Table of density of states near the Fermi level and Fermi velocity for crystals that contain tantalum

The density of states near the Fermi level and Fermi velocity of 8 crystals that contain tantalum were obtained from SCAN calculations run in VASP, and the results are tabulated here. The crystal structures had been relaxed with PBE before these calculations. The mean atomic mass was obtained from the formula of each crystal, not from the calculations.

| crystal | DOS within 0.2 eV of the Fermi level (states/eV per atom) | mean atomic mass (u) | mean Fermi velocity (×10⁵ m/s) |
|---|---|---|---|
| TiTaSi2 (Pmmm) | 0.5 | 71 | 5.46 |
| TaAl2Ni (I-4m2) | 0.8 | 73 | 3.40 |
| TaSi2 (I4/mmm) | 0.3 | 79 | 7.77 |
| HfTaC2 (P-6m2) | 0.3 | 96 | 6.48 |
| TaWC2 (P-6m2) | 0.4 | 97 | 6.76 |
| Ta2GeC (P-4m2) | 0.6 | 112 | 3.18 |
| TaCdSb2 (P3m1) | 0.9 | 134 | 1.70 |
| TaW (Cmmm) | 0.7 | 182 | 6.52 |

In most cases, a higher density of states near the Fermi level went with a lower Fermi velocity. The tendency did not hold for TaW and TiTaSi2. TaW had a density of states near the Fermi level of 0.7 states/eV per atom and a Fermi velocity of 6.52 ×10⁵ m/s, while TiTaSi2 had 0.5 states/eV per atom and 5.46 ×10⁵ m/s, so the higher density of states near the Fermi level came with the higher Fermi velocity. Averaged over the 3 crystals that contain carbon, the density of states near the Fermi level was 0.4 states/eV per atom. For the rest it was 0.6 states/eV per atom.